## On the formation energy, band gap, density and volume per atom of crystals of space group R-3m that contain chlorine

The table lists the formation energy, band gap, density and volume per atom of 10 crystals of space group R-3m that contain chlorine, calculated with PBE in GPAW.

| crystal | formation energy (eV/atom) | band gap (eV) | density (g/cm³) | volume per atom (Å³) |
|---|---|---|---|---|
| Sn2NCl | 0.041 | 0.0 | 5.70 | 20.90 |
| Pb2NCl | −0.048 | 0.0 | 8.35 | 23.07 |
| Li4AsCl | −0.967 | 0.5 | 1.93 | 19.84 |
| Ag2ICl | −0.349 | 0.6 | 6.10 | 25.71 |
| Li4PCl | −0.990 | 0.8 | 1.40 | 18.63 |
| Li4NCl | −0.866 | 1.8 | 1.65 | 12.99 |
| LiAgCl2 | −1.131 | 2.5 | 3.91 | 19.74 |
| SrMgCl4 | −2.043 | 3.8 | 2.78 | 25.30 |
| BaSrCl2F2 | −3.032 | 3.9 | 3.47 | 26.60 |
| KLaCl4 | −2.313 | 4.0 | 2.88 | 30.77 |

The formation energy and the band gap mostly move in opposite directions: crystals with a higher formation energy usually show a smaller band gap. Ag2ICl and Li4AsCl depart from this pattern. The formation energy is higher for Ag2ICl (−0.349 eV/atom) than for Li4AsCl (−0.967 eV/atom), yet the band gap of Ag2ICl, at 0.6 eV, is larger than the 0.5 eV found for Li4AsCl. A mean band gap of 0.6 eV is found for the 3 crystals that contain nitrogen, compared with 2.3 eV for the rest. For Li4NCl 1.8 eV, Li4PCl 0.8 eV, Li4AsCl 0.5 eV, the band gap decreases each time the changing element is replaced by the one below it in the group.

Band gaps calculated with PBE are usually smaller than measured ones.